The following table gives calculated values for 10 crystals with the half-Heusler structure. The formation energy, volume per atom and maximum zone-centre phonon frequency without LO shift were computed with PET-OMAD-S, and all runs were performed with UPET.

| crystal | formation energy (eV/atom) | volume per atom (Å³) | max. phonon at Γ, no LO shift (cm⁻¹) |
|---|---|---|---|
| InAuBi | -0.1013 | 25.95 | 98 |
| YAuPb | -0.7293 | 25.49 | 149 |
| CaAuSb | -0.8282 | 25.10 | 201 |
| CaAuAs | -0.7134 | 22.72 | 209 |
| MgAgSb | -0.2476 | 22.56 | 178 |
| CaAuP | -0.6167 | 21.38 | 232 |
| InCuAu | 0.0396 | 19.64 | 155 |
| LiMgP | -0.7672 | 17.72 | 342 |
| LiAlGe | -0.2977 | 17.61 | 332 |
| GaCuC | 0.7196 | 10.97 | 271 |

The volume per atom ranges from 10.97 Å³ for GaCuC to 25.95 Å³ for InAuBi. The table shows a tendency for the maximum zone-centre phonon frequency without LO shift to decrease as the volume per atom increases, though not without exceptions. This does not hold for CaAuAs and InCuAu. The volume per atom is 22.72 Å³ for CaAuAs and 19.64 Å³ for InCuAu, while the maximum zone-centre phonon frequency without LO shift is 209 cm⁻¹ and 155 cm⁻¹, so the maximum zone-centre phonon frequency without LO shift of CaAuAs is higher. Likewise, LiMgP has a larger volume per atom than GaCuC (17.72 Å³ and 10.97 Å³, respectively), while the maximum zone-centre phonon frequency without LO shift of LiMgP, 342 cm⁻¹, is higher than the value of 271 cm⁻¹ found for GaCuC. The 6 crystals that contain gold have a mean volume per atom of 23.38 Å³, compared with 17.21 Å³ for the others.